Mean nearest-neighbour distance and density of crystals that contain antimony

The table below lists the mean nearest-neighbour distance and density of 18 crystals that contain antimony, all calculated with PBEsol in VASP.

```
crystal           mean nearest-neighbour distance (Å)  density (g/cm³)
Au5Sb (R32)                                     2.900           16.931
TaSb2 (I4/mcm)                                  2.886           10.895
AuSn2Sb2 (C2/c)                                 2.844            8.974
Ni2PdSb4 (C2/m)                                 2.625            8.729
ZnSbAsO (P4/nmm)                                2.403            6.911
SbTe (P-3m1)                                    3.019            6.663
LaFeSb2O6 (R3)                                  2.054            6.079
GaSbAsN (P3m1)                                  2.229            6.010
GaIn2Sb3 (I-4m2)                                2.746            5.646
B5Sb2N3 (R3m)                                   1.804            5.452
Al2BiSb (R3m)                                   2.693            5.217
GaIn4Sb2P3 (Cm)                                 2.540            5.216
In5SbAsP3 (R3m)                                 2.587            5.178
AlInSbAs (P3m1)                                 2.561            4.897
BaSb2 (Pa-3)                                    2.934            4.779
SrSbP (P4/nmm)                                  2.644            4.737
Al4GaSb4As (Cm)                                 2.588            4.405
Na2Zn2SbP (P4mm)                                2.731            4.332
```

The highest density in this table is that of Au5Sb, 16.931 g/cm³, while the lowest is that of Na2Zn2SbP, 4.332 g/cm³. There is no clear link between the mean nearest-neighbour distance and the density among these crystals. Although TaSb2 and BaSb2 are almost level in mean nearest-neighbour distance (2.886 Å against 2.934 Å), the density of TaSb2 is 10.895 g/cm³ and that of BaSb2 is 4.779 g/cm³.

These results do not show whether each crystal can be made in practice, and some of them are known only on paper.